Maximum atomic spin moment and gap between filled and empty levels of point defects in crystals that contain oxygen

PBEsol calculations with the unnamed plane-wave code were performed for 15 point defects in crystals that contain oxygen, and the resulting maximum atomic spin moment and gap between filled and empty levels are given in the table.

| crystal | crystal structure | defect | max. spin moment of an atom (μB) | gap between filled and empty levels (eV) |
|---|---|---|---|---|
| HfO2 | P4_2/nmc | 6.25% Fe | 3.0 | 0.896 |
| Y2Si2O7 | P2_1/m | Fe-doped, cell of 44 atoms | 2.8 | 0.806 |
| CaGe2O5 | Pbam | B-doped, cell of 32 atoms | 0.4 | 0.676 |
| CaSnO3 | R-3 | P-doped, cell of 40 atoms | 0.5 | 0.588 |
| MgO | rock salt | 6.25% Au | 0.5 | 0.476 |
| ZrO2 | P4_2/nmc | Rh-doped, cell of 48 atoms | 0.6 | 0.450 |
| GeO2 | P4_12_12 | Ni-doped, cell of 24 atoms | 2.0 | 0.418 |
| SiO2 | P4_12_12 | 6.25% Au | 0.3 | 0.334 |
| ZrHf2TiO8 | I-4 | Ti vacancy, cell of 47 atoms | 0.6 | 0.089 |
| Ga2O3 | C2/m | Ga vacancy (4-fold site), cell of 29 atoms | 0.6 | 0.020 |
| LiLa2FeO6 | R-3 | Hf-doped, cell of 40 atoms | 2.1 | 0.000 |
| LiNbO3 | R-3 | Ni-doped, cell of 40 atoms | 1.1 | 0.000 |
| AlGa2InO6 | Cm | Cd-doped, cell of 30 atoms | 0.2 | 0.000 |
| YNbO4 | C2/c | Y vacancy, cell of 23 atoms | 0.5 | 0.000 |
| TiNiO3 | R-3 | V-doped, cell of 40 atoms | 1.5 | 0.000 |

Within this table, the maximum atomic spin moment shows no systematic dependence on the gap between filled and empty levels. The upper end of the maximum atomic spin moment range is occupied by HfO2 with 6.25% Fe (3.0 μB) and the lower end by Cd-doped AlGa2InO6 (0.2 μB).